Crystals of space group C2/m, calculated Young's modulus and volume per atom

The Young's modulus and volume per atom of 14 crystals of space group C2/m in this table come from MACE-MPA-0+D3(BJ) calculations in MACE 0.3.16.

| crystal | Young's modulus (GPa) | volume per atom (Å³) |
|---|---|---|
| RbK5Br6 | 20.93 | 36.1 |
| Bi4Te4SeS | 47.91 | 31.5 |
| BiSbTe2S | 46.43 | 30.1 |
| Bi2Sb2Te3Se3 | 41.65 | 30.1 |
| As2Se3 | 36.25 | 24.3 |
| AlGaSe3 | 68.77 | 22.1 |
| W2TeSe3 | 84.72 | 21.8 |
| ZrZnO3 | 152.81 | 13.6 |
| Y6TaNbO14 | 226.46 | 13.3 |
| GaIn3Cu4O8 | 98.82 | 13.3 |
| LiNbSO | 146.64 | 12.8 |
| ScZn2Al2InO8 | 199.53 | 11.1 |
| Sc3Ga2InN6 | 298.51 | 11.0 |
| Sc2AlGa2N5 | 266.96 | 10.0 |

A smaller volume per atom is mostly found in crystals whose Young's modulus is higher. Bi4Te4SeS does not fit this trend. Its Young's modulus is higher than that of As2Se3 (47.91 GPa against 36.25 GPa), yet its volume per atom is larger (31.5 Å³ against 24.3 Å³). The volume per atom is largest for RbK5Br6, at 36.1 Å³, and smallest for Sc2AlGa2N5, at 10.0 Å³. The 3 crystals that contain bismuth have a mean volume per atom of 30.6 Å³, the others one of 17.2 Å³.